Calculated minimum direct gap, volume per atom and density of crystals that contain nitrogen

The table below lists the minimum direct gap, volume per atom and density of 10 crystals that contain nitrogen, as calculated with optB88-vdW in SIESTA. It should be stated that the mean atomic mass follows from the formula alone and is not a calculated quantity.

| crystal | minimum direct gap (eV) | volume per atom (Å³) | mean atomic mass (u) | density (g/cm³) |
|---|---|---|---|---|
| TaSbN2O (Fmmm) | 0.34 | 13.3 | 69.3 | 8.626 |
| InAlN2 (P3m1) | 0.65 | 13.5 | 42.5 | 5.227 |
| InBN2 (R3m) | 0.82 | 10.9 | 38.4 | 5.834 |
| NaNbN2 (R-3m) | 1.20 | 12.1 | 36.0 | 4.937 |
| Al2InN3 (P3m1) | 1.25 | 12.5 | 35.1 | 4.675 |
| ZrSnN2Cl2 (C2/m) | 1.37 | 18.1 | 51.5 | 4.719 |
| AlGa2N3 (P6_3mc) | 2.34 | 11.5 | 34.7 | 5.021 |
| CdCN2 (R-3m) | 2.36 | 13.6 | 38.1 | 4.657 |
| KH2N (P4_2/ncm) | 2.58 | 12.4 | 13.8 | 1.851 |
| BN (Fmm2) | 4.45 | 8.9 | 12.4 | 2.319 |

The table shows a tendency for the density to decrease as the minimum direct gap increases, though not without exceptions. One departure from the trend concerns AlGa2N3 and Al2InN3. With a minimum direct gap of 2.34 eV, AlGa2N3 lies above Al2InN3 at 1.25 eV, but its density, 5.021 g/cm³, is higher than that of Al2InN3, 4.675 g/cm³. Among all entries, the minimum direct gap is largest for BN, with 4.45 eV, and smallest for TaSbN2O, with 0.34 eV. A distinction can be drawn between the 3 crystals that contain indium, with a mean minimum direct gap of 0.91 eV, and the rest, with 2.09 eV.